### Crystals of space group C2: effective hole mass, band gap and formation energy from calculation

Using PBEsol as implemented in Quantum ESPRESSO, we computed the effective hole mass, band gap and formation energy of 19 crystals of space group C2, and the table shows them side by side. The mean atomic mass column is read off the formula, not computed in the runs. Measured band gaps are usually larger than those calculated with PBEsol.

| crystal | hole mass (mₑ) | band gap (eV) | mean atomic mass (u) | formation energy (eV/atom) |
|---|---|---|---|---|
| AuAsP2S7 | 0.8 | 0.9 | 50.75 | −0.06 |
| Zn2Sn2AsP3 | 0.1 | 0.6 | 67.00 | −0.17 |
| Al8Ga2Sb5AsP4 | 0.2 | 0.7 | 58.15 | −0.25 |
| Ga3In2P5 | 0.2 | 1.2 | 59.37 | −0.32 |
| Al5Ga2As7 | 0.2 | 1.3 | 57.06 | −0.40 |
| Cd6TeSe3S2 | 0.2 | 0.5 | 91.92 | −0.54 |
| Nb2ZnCdS7 | 0.5 | 0.6 | 53.46 | −0.63 |
| Sc2GaInB2N6 | 1.9 | 1.7 | 31.68 | −0.75 |
| NbVAg6O8 | 1.3 | 0.9 | 57.44 | −1.14 |
| Mg2Zn3HgO6 | 0.5 | 0.6 | 45.11 | −1.64 |
| SiGe2SnO8 | 3.2 | 2.9 | 35.00 | −1.89 |
| WSnO5 | 3.0 | 2.4 | 54.65 | −1.89 |
| ScInCu2W4O16 | 2.0 | 0.8 | 53.26 | −2.06 |
| ZrWBi2O8 | 0.7 | 2.0 | 68.42 | −2.14 |
| Si2CO6 | 2.7 | 6.2 | 18.24 | −2.21 |
| KNa2Ti2AgO6 | 2.0 | 1.9 | 32.06 | −2.21 |
| ScInSi2O7 | 2.3 | 3.6 | 29.81 | −2.80 |
| HfSi2O6 | 3.9 | 5.1 | 36.74 | −3.02 |
| LaYNb2O8 | 1.8 | 3.6 | 45.13 | −3.24 |

Where the effective hole mass is larger, the band gap is usually larger too. One pair that goes against it is ScInCu2W4O16 and ZrWBi2O8. Although ScInCu2W4O16 has the larger effective hole mass, 2.0 mₑ compared with 0.7 mₑ, its band gap of 0.8 eV is smaller than the 2.0 eV of ZrWBi2O8. No other crystal in the table reaches the effective hole mass of HfSi2O6, 3.9 mₑ, and none falls below that of Zn2Sn2AsP3, 0.1 mₑ.